Crystals with the half-Heusler structure compared by bulk modulus, elastic constant C44 and transverse speed of sound

The table below lists the bulk modulus, elastic constant C44 and transverse speed of sound of 8 crystals with the half-Heusler structure, calculated with SevenNet-l3i5 in SevenNet.

```
crystal	bulk modulus (GPa)	C44 (GPa)	transverse speed of sound (km/s)
CuPtSb	126	9.0	0.60
AlGaAu	84	10.3	1.07
AlCoCu	137	31.5	1.73
ScPtSb	99	36.2	1.97
AlCoNi	141	27.7	2.21
NbCoSi	181	27.9	2.27
VRuSi	206	46.2	2.65
VNiSi	265	59.4	3.01
```

The table suggests that the elastic constant C44 generally follows the transverse speed of sound: crystals whose transverse speed of sound is higher mostly have an elastic constant C44 that is higher too. The tendency does not hold for AlCoNi and AlCoCu. With a higher transverse speed of sound (2.21 km/s against 1.73 km/s), AlCoNi still has a lower elastic constant C44 (27.7 GPa against 31.5 GPa). Another case of this kind is NbCoSi set beside ScPtSb: the transverse speed of sound of NbCoSi is higher (2.27 km/s versus 1.97 km/s), whereas its elastic constant C44 is lower, 27.9 GPa against 36.2 GPa for ScPtSb. The elastic constant C44 is highest for VNiSi, where it reaches 59.4 GPa, and lowest for CuPtSb, where it comes to 9.0 GPa. The 3 crystals that contain silicon have a mean elastic constant C44 of 44.5 GPa, while the remaining ones average 22.9 GPa.